The table below lists the Drude plasma energy, product of resistivity and mean free path and density of states near the Fermi level of 15 crystals of two elements, all calculated with PBE in SIESTA 5.4.2. We did not relax the structures with the same method: that step had already been done with PBEsol.

| crystal | structure | Drude plasma energy (eV) | resistivity × mean free path (×10⁻¹⁶ Ω m²) | DOS within 0.2 eV of the Fermi level (states/eV per atom) |
|---|---|---|---|---|
| IrRu | R-3m | 9.941 | 3.99 | 0.895 |
| WMo | CsCl type | 7.637 | 6.96 | 0.507 |
| AlNi | CsCl type | 7.194 | 7.28 | 0.415 |
| ScS | rock salt | 6.840 | 8.43 | 0.500 |
| AlCu | P3m1 | 6.939 | 10.09 | 0.288 |
| NiB | Cmcm | 4.942 | 10.79 | 0.284 |
| LuHg | CsCl type | 5.077 | 12.00 | 0.692 |
| LuAg | CsCl type | 5.338 | 12.04 | 0.534 |
| LaHg2 | P6/mmm | 5.069 | 12.05 | 0.661 |
| Li3Ga2 | R-3m | 5.719 | 15.27 | 0.181 |
| TaN | NiAs type | 4.856 | 15.46 | 0.249 |
| SrHg | CsCl type | 5.108 | 15.77 | 0.578 |
| Y2C | R-3m | 2.602 | 17.70 | 0.924 |
| CaSi2 | R-3m | 2.402 | 39.82 | 0.237 |
| MoSi2 | I4/mmm | 2.350 | 54.14 | 0.083 |

Crystals with a higher Drude plasma energy mostly have a smaller product of resistivity and mean free path. Li3Ga2 and NiB go against the tendency. Although the Drude plasma energy of Li3Ga2 is higher (5.719 eV versus 4.942 eV), its product of resistivity and mean free path is larger than that of NiB (15.27 ×10⁻¹⁶ Ω m² versus 10.79 ×10⁻¹⁶ Ω m²). The Drude plasma energy ranges from 2.350 eV for MoSi2 up to 9.941 eV for IrRu.